For 16 crystals that contain calcium, we calculated the band gap, formation energy, mean nearest-neighbour distance and density with r2SCAN in VASP, and the results are collected in the table below. It should be kept in mind that calculations of this kind say nothing about whether all of these crystals can be made. Several exist only on paper.

| crystal | band gap (eV) | formation energy (eV/atom) | mean nearest-neighbour distance (Å) | density (g/cm³) |
|---|---|---|---|---|
| CaMg3F8 (Pm-3m) | 7.17 | -3.8060 | 2.173 | 3.4 |
| BaCaF4 (R-3m) | 7.00 | -4.1453 | 2.423 | 4.2 |
| Ca4Cl5F3 (P-43m) | 5.78 | -3.0810 | 2.714 | 2.6 |
| RbCaBr3 (cubic perovskite) | 4.81 | -2.3033 | 3.076 | 3.3 |
| Ca3ZrHfO7 (I4mm) | 3.77 | -3.4652 | 2.136 | 5.0 |
| CaZnO2 (I4_1/amd) | 3.01 | -2.3687 | 2.080 | 4.8 |
| Ca2BrN (R-3m) | 2.78 | -1.7002 | 2.618 | 3.5 |
| CaWPb2O6 (I4/m) | 2.42 | -2.1785 | 2.101 | 8.6 |
| SrCa2Te3 (C2/m) | 2.02 | -1.9544 | 3.215 | 4.4 |
| Ca2HfSe4 (I4/mmm) | 0.22 | -1.6946 | 2.642 | 4.9 |
| Ca2SnPBr3 (P4/mmm) | 0.00 | -1.5470 | 2.939 | 3.8 |
| Ca3Cd8 (Im-3m) | 0.00 | -0.2617 | 3.033 | 6.1 |
| CaTe4S (Cmcm) | 0.00 | -0.4161 | 2.686 | 4.4 |
| CaPb2 (P6_3/mmc) | 0.00 | -0.4023 | 3.315 | 7.8 |
| CaFeH3 (cubic perovskite) | 0.00 | -0.3564 | 1.894 | 3.8 |
| CaAg3 (Cu3Au type) | 0.00 | -0.1069 | 3.078 | 7.3 |

CaAg3 shows the highest formation energy in the set, -0.1069 eV/atom, and BaCaF4 the lowest, -4.1453 eV/atom. Crystals with a larger band gap tend to have a lower formation energy. One departure from this trend involves CaMg3F8 and BaCaF4: although the band gap of CaMg3F8 is larger (7.17 eV versus 7.00 eV), its formation energy, -3.8060 eV/atom, is higher than that of BaCaF4, -4.1453 eV/atom. A mean formation energy of -3.6774 eV/atom is found for the 3 crystals that contain fluorine, and one of -1.4427 eV/atom for all others.